For this report I calculated the band gap, formation energy, mean nearest-neighbour distance and density of 11 crystals of space group Cm, using PBEsol in Quantum ESPRESSO, and the results are gathered in the table below.

\begin{tabular}{lrrrr}
\hline
crystal & band gap (eV) & formation energy (eV/atom) & mean nearest-neighbour distance (Å) & density (g/cm³) \\
\hline
ScAl2GaN4 & 3.0 & -1.2712 & 1.92 & 4.02 \\
Mg5PbSe3S3 & 2.0 & -1.1266 & 2.50 & 3.55 \\
Li3AlGa2S5O & 1.6 & -1.1853 & 2.29 & 3.35 \\
Al2Ga3InP6 & 1.4 & -0.4196 & 2.37 & 3.71 \\
Sc2AlIn3N6 & 1.2 & -0.8024 & 2.02 & 5.37 \\
Cd6Te5Se & 0.5 & -0.3945 & 2.74 & 5.79 \\
AlIn5N6 & 0.1 & -0.2464 & 2.06 & 6.54 \\
Ta3Nb2P5 & 0.0 & -1.0539 & 2.52 & 9.47 \\
Hg2SeS & 0.0 & -0.1769 & 2.58 & 7.83 \\
CrFeCo2N4 & 0.0 & -0.2807 & 1.78 & 6.27 \\
Si5GePb2 & 0.0 & 0.2903 & 2.46 & 5.35 \\
\hline
\end{tabular}

The density is highest for Ta3Nb2P5, at 9.47 g/cm³, and lowest for Li3AlGa2S5O, at 3.35 g/cm³. The data suggest that the band gap tends to decrease as the density increases, even if not every crystal follows this. AlIn5N6 goes against this. Its density is higher than that of Si5GePb2 (6.54 g/cm³ against 5.35 g/cm³), yet its band gap is larger (0.1 eV against 0.0 eV). Averaged over the 3 crystals that contain gallium, the density is 3.69 g/cm³, compared with 6.27 g/cm³ for the rest.